The following table collects the calculated lattice parameter a and band gap of 13 crystals of space group P31m that contain nitrogen. The calculations were carried out in VASP 6.6.1 at the r2SCAN level. The mean atomic mass given in the table is not a result of the calculations but follows directly from the chemical formula.

| crystal | a (Å) | mean atomic mass (u) | band gap (eV) |
|---|---|---|---|
| Ga3B2SbAs3N3 | 6.07 | 52 | 0.00 |
| GaIn5N6 | 6.04 | 61 | 0.30 |
| Al5GaAs2N4 | 5.92 | 34 | 0.72 |
| Al5GaP2N4 | 5.83 | 27 | 1.49 |
| Sc3Al3In5BN12 | 5.79 | 40 | 1.36 |
| Al2Ga3InN6 | 5.58 | 38 | 2.56 |
| Al5InN6 | 5.50 | 28 | 3.64 |
| Ga3In2SbAs3N3 | 5.48 | 69 | 0.00 |
| Ta2NbCr3N6 | 5.46 | 58 | 0.00 |
| TaNbN | 5.30 | 96 | 0.00 |
| TiTaN | 5.24 | 81 | 0.00 |
| Ta2WMo3C3N3 | 5.08 | 76 | 0.00 |
| Al2GaB3N6 | 4.96 | 20 | 4.56 |

A higher mean atomic mass goes, as a rule, with a smaller band gap. The tendency does not hold for GaIn5N6 and Ga3B2SbAs3N3. With a mean atomic mass of 61 u, GaIn5N6 exceeds Ga3B2SbAs3N3 (52 u), but the band gap of GaIn5N6, 0.30 eV, is larger than that of Ga3B2SbAs3N3, 0.00 eV. The mean band gap is 2.39 eV over the 6 crystals that contain aluminium and 0.04 eV over the remaining ones.